The following table gives 10 films with (110) faces together with their surface energy and work function, as obtained from PBE calculations run in CP2K.

| crystal | crystal structure | film | surface energy (J/m²) | work function (eV) |
|---|---|---|---|---|
| CuPt(110) | P4/mmm | 3.9 Å | 1.84 | 5.3 |
| Ta(110) | bcc | 4.7 Å | 2.45 | 4.8 |
| TiRu(110) | CsCl type | 6.5 Å | 2.59 | 4.7 |
| LiPb(110) | CsCl type | 22.7 Å | 0.49 | 3.7 |
| Hf3TiCN3(110) | P4mm | 4.5 Å | 1.61 | 2.6 |
| HfPd2(110) | I4/mmm | 9.7 Å | 1.53 | 4.2 |
| RuGe(110) | CsCl type | 17.2 Å | 1.28 | 4.9 |
| Li2PtSb(110) | F-43m | 4.5 Å | 0.58 | 3.7 |
| AuSn4(110) | Ccce | 11.6 Å | 0.43 | 4.2 |
| Sb4Te3Se3(110) | C2/m | 10.5 Å | 0.27 | 5.1 |

At one end of the range is TiRu(110), whose surface energy is highest in the table at 2.59 J/m², and at the other end is Sb4Te3Se3(110), whose surface energy is lowest, at 0.27 J/m². In this table the surface energy and the work function show no clear relation to each other.